Computed defect formation energy and maximum shift of a host atom for point defects in crystals that contain boron

The table lists defect formation energy and maximum shift of a host atom for 8 point defects in crystals that contain boron, calculated with MACE-MPA-0+D3(BJ) in MACE.

| crystal | crystal structure | defect | defect formation energy (eV) | max. shift of a host atom (Å) |
|---|---|---|---|---|
| Ga5BAs6 | P3m1 | Li interstitial, cell of 49 atoms | −0.9 | 0.793 |
| BAs | wurtzite | As vacancy, cell of 35 atoms | 4.0 | 0.325 |
| Al3BAs4 | R3m | As-on-B antisite, cell of 32 atoms | −0.9 | 0.315 |
| Al2In2BAs5 | Cm | As-on-Al antisite (site 2 of 2), cell of 30 atoms | 1.6 | 0.200 |
| B4PN3 | P-43m | P vacancy, cell of 63 atoms | 0.7 | 0.184 |
| Al2BAs3 | P3m1 | As-on-Al antisite (site 2 of 2), cell of 24 atoms | 1.5 | 0.125 |
| Al4BAs5 | R3m | As-on-Al antisite (site 2 of 4), cell of 40 atoms | 1.8 | 0.113 |
| Al3BAs2P2 | P3m1 | As-on-Al antisite (next to 4 As), cell of 32 atoms | 1.2 | 0.095 |

The largest maximum shift of a host atom in the table belongs to the Li interstitial in Ga5BAs6 (0.793 Å), the smallest to the As-on-Al antisite in Al3BAs2P2 (0.095 Å). No clear link between maximum shift of a host atom and defect formation energy appears in these data. The 5 crystals that contain aluminium have a mean maximum shift of a host atom of 0.170 Å. The others average 0.434 Å. Defects are neutral, and the pure elements serve as the source and sink for exchanged atoms.